Point defects in crystals that contain nitrogen compared by maximum atomic spin moment and maximum shift of a host atom

PBEsol calculations in VASP 6.6.1 gave the maximum atomic spin moment and maximum shift of a host atom listed here for 8 point defects in crystals that contain nitrogen.

```
crystal,crystal structure,defect,max. spin moment of an atom (μB),max. shift of a host atom (Å)
AlN,wurtzite,"H interstitial, cell of 49 atoms",0.26,0.0
GaAlN2,Cm,"Ga vacancy (site 1 of 3), cell of 35 atoms",0.43,0.2
AlGa2N3,Imm2,"Al vacancy, cell of 29 atoms",0.42,0.2
ScAl2Ga3N6,Cm,"Al vacancy (site 1 of 2), cell of 35 atoms",0.49,0.3
Al2PN,R3m,"P vacancy, cell of 27 atoms",0.10,0.4
BN,Cmc2_1,"H interstitial, +1.6% biaxial strain in the (11-20) plane, cell of 33 atoms",0.33,0.4
GaInN2,P-4m2,"N interstitial, cell of 33 atoms",0.28,0.7
Zr3N4,I-43d,"Zr vacancy, cell of 27 atoms",0.33,0.8
```

In this table, maximum shift of a host atom and maximum atomic spin moment show no clear relation. The maximum shift of a host atom ranges from 0.0 Å for the H interstitial in AlN to 0.8 Å for the Zr vacancy in Zr3N4.